# Comparing point defects in crystals that contain silicon by maximum gap near the Fermi level, maximum shift of a host atom and defect formation energy

The table below lists the maximum gap near the Fermi level, maximum shift of a host atom and defect formation energy of 15 point defects in crystals that contain silicon, all calculated with PBE in Quantum ESPRESSO.

| crystal | crystal structure | defect | max. gap near the Fermi level (eV) | max. shift of a host atom (Å) | defect formation energy (eV) |
|---|---|---|---|---|---|
| TiSiC2 | P6_3mc | Si-on-C antisite (next to 3 Si and 1 Ti), cell of 32 atoms | 0.31 | 0.72 | 1.94 |
| Si2GeO6 | C2 | O interstitial, cell of 37 atoms | 3.80 | 0.83 | 1.98 |
| Si14GeSn | P-42m | Si vacancy (site 3 of 5), cell of 31 atoms | 0.67 | 0.88 | 2.60 |
| SiC | P6_3mc | C-on-Si antisite (site 2 of 2), cell of 32 atoms | 1.49 | 0.21 | 3.27 |
| LaScSi2O7 | C2 | La interstitial, cell of 34 atoms | 4.01 | 1.76 | 3.63 |
| Si | diamond | Si interstitial, cell of 33 atoms | 0.53 | 0.11 | 3.74 |
| SiGeO4 | C222_1 | O vacancy (site 2 of 2), cell of 23 atoms | 4.41 | 0.61 | 3.86 |
| Si3GeO8 | Cmmm | O vacancy (site 1 of 3), cell of 23 atoms | 2.90 | 0.45 | 4.94 |
| Mg4SiGeO8 | P3m1 | Si-on-Mg antisite (site 1 of 2), cell of 28 atoms | 1.74 | 0.31 | 5.09 |
| TiSiO4 | P-6m2 | O vacancy (next to 2 Si), cell of 35 atoms | 3.36 | 0.36 | 5.11 |
| HfSiGe2O8 | P2 | O vacancy (next to 1 Ge, 1 Hf and 1 Si), cell of 23 atoms | 1.63 | 0.21 | 5.13 |
| SiS2 | I-42d | S-on-Si antisite, cell of 24 atoms | 1.02 | 0.49 | 5.18 |
| Si5GeN8 | Pm | N vacancy (site 8 of 8), cell of 27 atoms | 1.74 | 0.04 | 5.37 |
| Zr2HfSiO8 | Cmm2 | O vacancy (site 2 of 4), cell of 23 atoms | 1.29 | 0.20 | 6.37 |
| Si3Ge3N8 | R-3m | Si vacancy (6-fold site), cell of 27 atoms | 0.80 | 0.14 | 9.03 |

No crystal in the table has a maximum shift of a host atom above that of the La interstitial in LaScSi2O7, which comes to 1.76 Å, and none falls below that of the N vacancy in Si5GeN8, at 0.04 Å. As a loose trend, the maximum shift of a host atom is smaller in those crystals whose defect formation energy is higher. One pair that breaks the pattern is the S-on-Si antisite in SiS2 and the Si interstitial in Si. Although the S-on-Si antisite in SiS2 has a higher defect formation energy (5.18 eV, compared with 3.74 eV for the Si interstitial in Si), its maximum shift of a host atom is larger (0.49 Å, compared with 0.11 Å). Each defect carries no charge, and its energy assumes that atoms are exchanged with the pure elements.